**Maximum gap near the Fermi level, outward shift of the neighbours, maximum shift of a host atom and defect formation energy of point defects in crystals that contain antimony**

We calculated the maximum gap near the Fermi level, outward shift of the neighbours, maximum shift of a host atom and defect formation energy of 9 point defects in crystals that contain antimony with rev-vdW-DF2, using VASP. The results are given in the table.

| crystal | crystal structure | defect | max. gap near the Fermi level (eV) | mean outward shift of neighbours (Å) | max. shift of a host atom (Å) | defect formation energy (eV) |
|---|---|---|---|---|---|---|
| GeBi2Sb2Te7 | P3m1 | Bi-on-Sb antisite (site 1 of 2), cell of 36 atoms | 0.26 | 0.05 | 0.1 | −0.244 |
| GeBiSb3Te7 | P3m1 | Sb-on-Te antisite (site 4 of 7), cell of 36 atoms | 0.21 | −0.08 | 0.1 | 0.830 |
| Ge2Sb2Te5 | P-3m1 | Sb-on-Te antisite (next to 3 Sb), cell of 36 atoms | 0.24 | −0.16 | 0.2 | 0.250 |
| GeSb2Te2Se2 | R3m | Te vacancy (next to 3 Ge and 3 Sb), cell of 27 atoms | 0.24 | −0.08 | 0.2 | 1.523 |
| Sb4Te2Se3S | Cm | Sb vacancy (site 3 of 4), cell of 29 atoms | 0.51 | 0.08 | 0.2 | 1.868 |
| BiSbTe2Se | P2/m | Sb vacancy, cell of 29 atoms | 0.42 | 0.05 | 0.2 | 2.235 |
| GeSb2Se4 | R3m | Se-on-Sb antisite (site 1 of 2), cell of 28 atoms | 0.29 | 0.08 | 0.2 | 1.338 |
| GeBiSbSe4 | – | Se-on-Sb antisite, sheet, cell of 28 atoms | 0.46 | 0.09 | 0.3 | 1.244 |
| SnBiSbTe4 | R3m | Sn vacancy, cell of 27 atoms | 0.52 | −0.06 | 0.3 | 1.293 |

At 0.52 eV, the maximum gap near the Fermi level of the Sn vacancy in SnBiSbTe4 is the largest in the set. The maximum gap near the Fermi level of the Sb-on-Te antisite in GeBiSb3Te7 is the smallest, at 0.21 eV. Crystals with a larger maximum shift of a host atom mostly have a larger maximum gap near the Fermi level as well.

Compare the Sb-on-Te antisite in Ge2Sb2Te5 and the Bi-on-Sb antisite in GeBi2Sb2Te7. The maximum shift of a host atom is 0.2 Å for the Sb-on-Te antisite in Ge2Sb2Te5 and 0.1 Å for the Bi-on-Sb antisite in GeBi2Sb2Te7. The maximum gap near the Fermi level of the Sb-on-Te antisite in Ge2Sb2Te5, 0.24 eV, is nevertheless smaller than that of the Bi-on-Sb antisite in GeBi2Sb2Te7, 0.26 eV. The 6 crystals that contain germanium have a mean maximum gap near the Fermi level of 0.28 eV. The others have a mean of 0.48 eV. We consider neutral defects only. The energies assume that atoms are exchanged with the pure elements.